### Maximum zone-centre phonon frequency without LO shift, lattice parameter a and minimum optical phonon frequency in crystals of space group P6_3/mmc that contain nitrogen, calculated values

The table lists maximum zone-centre phonon frequency without LO shift, lattice parameter a and minimum optical phonon frequency for 8 crystals of space group P6_3/mmc that contain nitrogen. All values were calculated with PET-OMat-S in UPET 0.3.1.

```
crystal  max. phonon at Γ, no LO shift (cm⁻¹)   a (Å)  min. optical phonon at Γ (cm⁻¹)
TiMo2N3                                   562  2.8615                             88.4
MgVN2                                     737  2.8800                            139.9
CuMoN2                                    596  2.9125                           -108.3
MgWN2                                     763  2.9268                             84.7
ScTi2N                                    544  3.0642                             46.5
GaSiN2                                   1073  3.1480                           -122.4
Hf4GaN3                                   542  3.2051                             36.8
MgAgN                                     581  3.5146                           -110.3
```

For minimum optical phonon frequency, the top value is 139.9 cm⁻¹, for MgVN2. The bottom value is -122.4 cm⁻¹, for GaSiN2. The lattice parameter a mostly runs against the minimum optical phonon frequency. A higher minimum optical phonon frequency tends to mean a smaller lattice parameter a. Compare ScTi2N with CuMoN2. ScTi2N has the higher minimum optical phonon frequency (46.5 cm⁻¹ against -108.3 cm⁻¹), but its lattice parameter a is larger (3.0642 Å against 2.9125 Å). Compare CuMoN2 with MgAgN. Minimum optical phonon frequency: -108.3 cm⁻¹ and -110.3 cm⁻¹, nearly the same. Lattice parameter a: 2.9125 Å and 3.5146 Å, clearly different. Some frequencies below may be negative. These are imaginary frequencies, and they mean the structure is not stable in this form.